Results for crystals that contain copper: Debye temperature, elastic constant C44, Poisson's ratio and elastic constant C13

We calculated the Debye temperature, elastic constant C44, Poisson's ratio and elastic constant C13 of 7 crystals that contain copper with MACE-MPA-0, using MACE 0.3.16, and the results are given below.

| crystal | elastic Debye temperature (K) | C44 (GPa) | Poisson's ratio | C13 (GPa) |
|---|---|---|---|---|
| Ni2CuRu (R3m) | 442.1 | 82 | 0.31 | 121.60 |
| Ti3Ta2CuRu4 (P4mm) | 340.2 | 68 | 0.34 | 151.44 |
| NiCu2Pt (R3m) | 339.3 | 58 | 0.33 | 107.59 |
| ZnCdCu2O4 (P4/mmm) | 350.7 | 50 | 0.39 | 136.28 |
| SrCuN (P6_3/mmc) | 346.2 | 43 | 0.28 | 38.10 |
| Co3CuAg2 (P3m1) | 318.5 | 33 | 0.33 | 65.33 |
| Cu3AgO2 (R-3m) | 125.6 | 2 | 0.47 | 63.08 |

On the whole, the Debye temperature rose with the elastic constant C44, though not in every case. Ti3Ta2CuRu4 and ZnCdCu2O4 went against this. Ti3Ta2CuRu4 had the higher elastic constant C44, 68 GPa against 50 GPa, but its Debye temperature, 340.2 K, was lower than the 350.7 K of ZnCdCu2O4. For Debye temperature, the extremes were Ni2CuRu at 442.1 K and Cu3AgO2 at 125.6 K.